**Overview of point defects in crystals that contain zinc with calculated maximum gap near the Fermi level and maximum shift of a host atom**

We calculate the maximum gap near the Fermi level and maximum shift of a host atom of 6 point defects in crystals that contain zinc with LDA, using the unnamed plane-wave code, and collect the values in the table below.

| crystal | crystal structure | defect | max. gap near the Fermi level (eV) | max. shift of a host atom (Å) |
|---|---|---|---|---|
| InGaZnO4 | R3m | Ga interstitial, cell of 29 atoms | 0.664 | 1.27 |
| Zn2CdHg2Te5 | Cm | Te vacancy (next to 2 Hg and 2 Zn), cell of 29 atoms | 0.751 | 0.90 |
| ZnCd3Te4 | P-43m | H interstitial, cell of 33 atoms | 0.707 | 0.56 |
| ScZnInO4 | R3m | Sc vacancy, cell of 27 atoms | 1.794 | 0.42 |
| ZnBe5O6 | Cm | Be vacancy (site 5 of 5), cell of 35 atoms | 4.782 | 0.25 |
| Zn3BeCd4Te8 | Pm | Zn-on-Cd antisite (site 2 of 4), cell of 32 atoms | 0.981 | 0.16 |

The table shows a tendency for the maximum shift of a host atom to decrease as the maximum gap near the Fermi level increases. Counter to this tendency, the maximum shift of a host atom of the Te vacancy in Zn2CdHg2Te5 (0.90 Å) is larger than that of the H interstitial in ZnCd3Te4 (0.56 Å), even though the maximum gap near the Fermi level of the Te vacancy in Zn2CdHg2Te5 is larger (0.751 eV vs 0.707 eV). The largest maximum shift of a host atom belongs to the Ga interstitial in InGaZnO4 (1.27 Å), the smallest to the Zn-on-Cd antisite in Zn3BeCd4Te8 (0.16 Å).